This table holds mean nearest-neighbour distance, Young's modulus and Fermi velocity of 9 crystals that contain copper. None of it is measured. I calculated everything with PBEsol in VASP 6.6.1.

| crystal | structure | mean nearest-neighbour distance (Å) | Young's modulus (GPa) | mean Fermi velocity (×10⁵ m/s) |
|---|---|---|---|---|
| CuPtIrRu | P4mm | 2.63 | 377.00 | 4.87 |
| CuIr | P-3m1 | 2.58 | 284.54 | 4.07 |
| TiCu2Mo | Pmmm | 2.58 | 160.82 | 3.65 |
| ZrInCu2 | Heusler | 2.75 | 146.69 | 6.88 |
| CoCu2Ag | P-6m2 | 2.52 | 144.68 | 4.30 |
| GaCuS2 | P4/mmm | 2.45 | 127.00 | 7.12 |
| LiCu2Ge | Heusler | 2.52 | 120.45 | 10.79 |
| AlNiCu2 | F-43m | 2.47 | 115.33 | 8.17 |
| Nb2Cu | P4/mmm | 2.57 | 98.65 | 4.46 |

Crystals with a higher Young's modulus mostly have a larger mean nearest-neighbour distance too. Compare GaCuS2 and Nb2Cu. The Young's modulus of GaCuS2 is higher (127.00 GPa against 98.65 GPa), but its mean nearest-neighbour distance, 2.45 Å, is smaller than that of Nb2Cu, 2.57 Å.

I also find CuIr and ZrInCu2 out of line. With 284.54 GPa for CuIr and 146.69 GPa for ZrInCu2, CuIr has the higher Young's modulus. Its mean nearest-neighbour distance, 2.58 Å, is still smaller than that of ZrInCu2, 2.75 Å. CuPtIrRu has the highest Young's modulus in the table, 377.00 GPa. Nb2Cu has the lowest, 98.65 GPa.